Table entries give the electron affinity and ionisation energy for 9 films that contain antimony. These values come from PBEsol calculations carried out in VASP 6.6.1.

| crystal | crystal structure | film | electron affinity (eV) | ionisation energy (eV) |
|---|---|---|---|---|
| Ga2InSb3(100) | I-4m2 | 8.8 Å | 4.042 | 4.5 |
| MgSb2(010) | P2_1/m | 8.1 Å | 4.278 | 4.5 |
| CaGaAgSb2(11-20) | P3m1 | 6.8 Å | 3.949 | 4.1 |
| GaSb(11-20) | wurtzite | 12.9 Å | 3.963 | 4.6 |
| Bi3SbTe4Se2(010) | Cm | 8.6 Å | 4.306 | 4.7 |
| KCdSb(100) | P4/nmm | 4.8 Å | 2.382 | 2.9 |
| Ga3InSb2AsP(010) | Cm | 6.3 Å | 4.750 | 4.9 |
| In4SbAsP2(11-20) | – | 9 Å, As at the surface | 4.085 | 5.0 |
| InSb(10-10) | wurtzite | 11.9 Å | 3.986 | 4.5 |

The electron affinity ranges from 2.382 eV for KCdSb(100) to 4.750 eV for Ga3InSb2AsP(010). The table shows a tendency for the electron affinity to grow as the ionisation energy grows. GaSb(11-20) and Ga2InSb3(100) run against this tendency. GaSb(11-20) has the higher ionisation energy (4.6 eV against 4.5 eV), yet its electron affinity is smaller (3.963 eV against 4.042 eV).